# Formation energy and density for a set of crystals of space group Amm2

The table below lists the formation energy and density of 16 crystals of space group Amm2, as calculated with PBEsol in GPAW 26.7.0. The column of mean atomic masses was derived from the formulas, not from the calculations.

| crystal | mean atomic mass (u) | formation energy (eV/atom) | density (g/cm³) |
|---|---|---|---|
| PdIr5SiGe2 | 137.9 | -0.1739 | 15.88 |
| PdPt3Si2 | 124.6 | -0.7080 | 14.45 |
| TaRe2WP4 | 107.6 | -0.4689 | 12.47 |
| YZrPt2 | 142.6 | -1.1017 | 11.91 |
| Co3Pd2PtSi3 | 74.3 | -0.5419 | 9.98 |
| In2Cu3Ag | 88.0 | 0.0357 | 9.40 |
| TaAl2CoNi2 | 68.5 | -0.4324 | 9.04 |
| Zn3Ga2Cd3 | 84.1 | 0.0995 | 7.80 |
| Sc3CdAg2Sn3 | 91.0 | -0.4855 | 7.18 |
| Ba2TiSnO6 | 53.7 | -2.7439 | 6.62 |
| GeSn4C3 | 72.9 | 0.7937 | 6.47 |
| NbSi | 60.5 | -0.4251 | 6.43 |
| Sn7C | 105.4 | 0.4254 | 6.00 |
| In2BrCl | 86.2 | -0.7641 | 4.99 |
| Ti3VSi8 | 34.9 | -0.5875 | 4.24 |
| Mg10AlAs | 28.7 | -0.0277 | 2.26 |

The highest density in the table is found for PdIr5SiGe2, at 15.88 g/cm³, and the lowest density for Mg10AlAs, at 2.26 g/cm³. On the whole, a higher mean atomic mass is accompanied by a higher density, though some exceptions occur. Exceptions do occur. For Sn7C, a mean atomic mass of 105.4 u is found together with a density of 6.00 g/cm³, and for TaAl2CoNi2, a mean atomic mass of 68.5 u together with a density of 9.04 g/cm³. Thus Sn7C has the higher mean atomic mass, but its density is lower. Although the atoms of Sn7C are heavier, Sn7C is the less dense of the two. This is explained by the volume per atom: 29.2 Å³ for Sn7C against 12.6 Å³ for TaAl2CoNi2. Since density is mean atomic mass divided by volume per atom, the larger volume more than makes up for the heavier atoms.